Calculated minimum optical phonon frequency and maximum zone-centre phonon frequency without LO shift of crystals that contain silver

For 7 crystals that contain silver, we calculated the minimum optical phonon frequency and maximum zone-centre phonon frequency without LO shift with LDA, using SIESTA 5.4.2, and collect the results in the following table. The mean atomic mass in the table is not a result of the calculations. It follows directly from the chemical formula.

```
crystal                    min. optical phonon at Γ (cm⁻¹)  max. phonon at Γ, no LO shift (cm⁻¹)  mean atomic mass (u)
AgNbO3 (cubic perovskite)                           -148.7                                547.84                    50
AgPt3 (Cu3Au type)                                   127.3                                213.07                   173
AlAg (I4_1/amd)                                      110.9                                279.05                    67
TiAg (P4/nmm)                                        148.6                                296.84                    78
AgAu (P4/mmm)                                        116.9                                192.01                   152
NiAgIr2 (P4/mmm)                                     114.1                                251.31                   138
AlAg (Fd-3m)                                         122.2                                240.26                    67
```

- Looking down the table, one sees that the mean atomic mass mostly runs opposite to the maximum zone-centre phonon frequency without LO shift: crystals with a higher maximum zone-centre phonon frequency without LO shift usually have a lower mean atomic mass.
- The trend does not hold for TiAg and AlAg (Fd-3m). Although TiAg has the higher maximum zone-centre phonon frequency without LO shift of the two (296.84 cm⁻¹ against 240.26 cm⁻¹), its mean atomic mass is higher than that of AlAg (Fd-3m) (78 u against 67 u).
- The maximum zone-centre phonon frequency without LO shift is highest for AgNbO3 (547.84 cm⁻¹) and lowest for AgAu (192.01 cm⁻¹).

A negative frequency in this table is to be read as an imaginary one. This indicates that the structure, as given, is not a stable form.